## Calculation of shear modulus, volume per atom, Debye temperature and maximum zone-centre phonon frequency without LO shift for crystals that contain aluminium

Below, 15 crystals that contain aluminium are listed together with their shear modulus, volume per atom, Debye temperature and maximum zone-centre phonon frequency without LO shift, which were obtained from MACE-MPA-0+D3(BJ) calculations in MACE.

```
crystal	structure	shear modulus (GPa)	volume per atom (Å³)	elastic Debye temperature (K)	max. phonon at Γ, no LO shift (cm⁻¹)
LuAl2InO6	Cm	67.21	12.090	483.53	772
AlTlSb2	P-4m2	16.68	32.562	174.07	286
Al4As3P	Pmm2	36.68	22.057	389.47	404
Al5GaAs4P2	Cm	38.22	21.827	389.08	411
Al2PN	P3m1	44.75	14.826	546.77	722
Lu2AlGaO6	P-6m2	80.95	11.549	473.67	784
AlFeBi2O6	R3	55.26	11.983	374.97	609
LaYAl2O6	P-3m1	50.69	12.615	459.02	851
YAlO3	R-3	71.79	11.337	574.05	676
Sc2AlInN4	P2/m	136.89	10.773	743.64	638
VAlO4	Cmmm	115.03	9.469	824.29	768
Al5AgSe8	F-43m	21.36	21.387	253.81	363
Y2Al2InN5	R3m	80.34	11.614	540.36	646
Al6SbAs2P3	Cm	38.75	22.130	407.10	434
Al2CS	P3m1	54.70	15.220	605.84	726
```

Where the Debye temperature is higher, the shear modulus is mostly higher too. This tendency is not followed by Al2CS and Lu2AlGaO6. Although Al2CS has the higher Debye temperature (605.84 K, compared with 473.67 K for Lu2AlGaO6), its shear modulus of 54.70 GPa is lower than the 80.95 GPa of Lu2AlGaO6. A deviation of the same kind is observed for Al2PN relative to AlFeBi2O6. The Debye temperature of Al2PN is higher, at 546.77 K against 374.97 K, but a lower shear modulus is obtained for it (44.75 GPa against 55.26 GPa). Among the crystals, 3 contain nitrogen. Their mean Debye temperature is 610.26 K, against 450.74 K for the remainder. The lowest Debye temperature was calculated for AlTlSb2 and the highest for VAlO4, with values of 174.07 K and 824.29 K respectively.